## Table of sheets that contain indium: electron affinity and minimum direct gap

This table covers 6 sheets that contain indium. For each, the electron affinity and minimum direct gap were computed with r2SCAN. VASP 6.6.1 was used. Before these calculations, the structures had been relaxed with PBE+D3(BJ).

| crystal | form | electron affinity (eV) | minimum direct gap (eV) |
|---|---|---|---|
| InAgI4 | single layer | 4.80 | 1.203 |
| MgIn2Se4 | 2 layers | 4.57 | 1.044 |
| InSe | turned 180°, Se over In | 4.47 | 1.513 |
| InS | parallel, S over S | 4.46 | 2.052 |
| In2Te5 | 2 layers | 4.05 | 1.267 |
| InTe | parallel, Te over Te | 3.88 | 1.705 |

At the top of the range in minimum direct gap stands InS, with 2.052 eV. At the bottom stands MgIn2Se4, with 1.044 eV. When the crystals are compared, a larger electron affinity is usually matched by a smaller minimum direct gap. Against this tendency, the minimum direct gap of InAgI4 (1.203 eV) is larger than that of MgIn2Se4 (1.044 eV), although InAgI4 has a larger electron affinity (4.80 eV against 4.57 eV).